Computed values for crystals of four elements: density of states near the Fermi level and mean nearest-neighbour distance

Calculations with r2SCAN+SOC in the unnamed code gave the density of states near the Fermi level and mean nearest-neighbour distance of 15 crystals of four elements. The table below shows the results. Unlike the other values, the mean atomic mass follows directly from the formula.

```
crystal	structure	DOS within 0.2 eV of the Fermi level (states/eV per atom)	mean atomic mass (u)	mean nearest-neighbour distance (Å)
TiCuIrW	P4mm	0.667	122	2.613
BaNaTi2O6	P4/mmm	0.498	35	2.128
ZrHf2VN4	P3m1	0.475	69	2.206
AlIrWMo	Pmmm	0.444	125	2.636
LiInAuSn	F-43m	0.420	109	2.977
Nb4WC2N3	P-6m2	0.347	62	2.217
Hf2TiCN2	I4/mmm	0.264	74	2.202
Nb2Mo2CN3	P3m1	0.264	54	2.177
ZrHfCN	R3m	0.234	74	2.295
CdHgTeS	P4/mmm	0.212	118	2.872
LaAgBiSb	P4/nmm	0.191	144	3.077
BaNaNb2O6	P4/mmm	0.182	44	2.180
Ga3InBBi5	R3m	0.125	138	2.673
WMoSi2Ge2	Amm2	0.096	80	2.622
AlGa3PN3	P3m1	0.043	39	1.979
```

Knowing the mean nearest-neighbour distance of a crystal in this table says little about its density of states near the Fermi level. TiCuIrW has the highest density of states near the Fermi level in the table (0.667 states/eV per atom). The lowest belongs to AlGa3PN3 (0.043 states/eV per atom).